### Films that contain niobium: density of states near the Fermi level and work function

In this exercise we work with 9 films that contain niobium, whose density of states near the Fermi level and work function were computed at the LDA level in SIESTA. All geometries come from an earlier relaxation with r2SCAN.

```
crystal	crystal structure	film	DOS within 0.2 eV of the Fermi level (states/eV per atom)	work function (eV)
Nb4WMo5(110)	P4/mmm	6.8 Å	1.22	4.5
TiNbAl2Ru(110)	I4mm	8.7 Å	0.69	4.1
Hf2NbC3(001)	I4/mmm	6.8 Å	0.29	3.7
YNbN2(11-20)	P6_3/mmc	4.7 Å	0.58	2.6
TiNbB2(010)	Amm2	4.9 Å	0.99	3.8
Ta4NbC4(001)	I4/m	4.4 Å	0.50	3.6
Nb8Au(110)	I4/mmm	20.5 Å	1.05	4.3
NbIrSi(001)	Pnma	14.5 Å	0.65	4.3
Nb2PtRu(110)	P4/mmm	8.1 Å	0.97	4.4
```

The work function ranges from 2.6 eV for YNbN2(11-20) up to 4.5 eV for Nb4WMo5(110). As a rule, though not without exceptions, a larger work function goes together with a higher density of states near the Fermi level in this table. Against the tendency, NbIrSi(001) combines a larger work function than TiNbB2(010) (4.3 eV against 3.8 eV) with a density of states near the Fermi level that is lower (0.65 states/eV per atom against 0.99 states/eV per atom).